## Computed Young's modulus and volume per atom for crystals of space group Pm

The Young's modulus and volume per atom of 17 crystals of space group Pm are given below. Each value is a calculated result. The calculations used MACE-MPA-0 in MACE 0.3.16.

```
crystal      Young's modulus (GPa)  volume per atom (Å³)
Zr4HfWN6                    302.39                  11.8
Ta2Nb4C3N3                  309.64                  11.3
Co10AgPd3                   217.41                  12.6
Ni7IrSi6Ge2                 182.71                  12.8
NiPdRu2Si4                  223.88                  13.7
TiPt3Si3Ge                  135.07                  15.6
MgMnCd2S4                    40.58                  24.4
NdFe3B4                     212.83                  10.7
ScGa3In4N8                  146.78                  14.2
PdPt3TeSe3                   52.32                  23.4
NiPt3Si4                    188.23                  14.5
Al2AgAu                      81.06                  17.4
NiCu2Sn                     117.77                  13.8
Al10Ni3PtRh                 147.62                  16.1
FeCo2Ni2Ru                  233.47                  11.7
BaSrAl2As2                   51.75                  27.7
Al3Ni2Cu                    138.61                  12.9
```

Crystals with a larger volume per atom mostly have a lower Young's modulus. This is a tendency, not a strict rule. NiPt3Si4 and Al3Ni2Cu go against this tendency. NiPt3Si4 has the larger volume per atom, 14.5 Å³ against 12.9 Å³. Yet its Young's modulus is higher, 188.23 GPa against 138.61 GPa. The volume per atom ranges from 10.7 Å³ to 27.7 Å³. The low end is NdFe3B4. The high end is BaSrAl2As2.

Whether each of these crystals can be made remains open. Such calculations do not answer it. Some exist only on paper.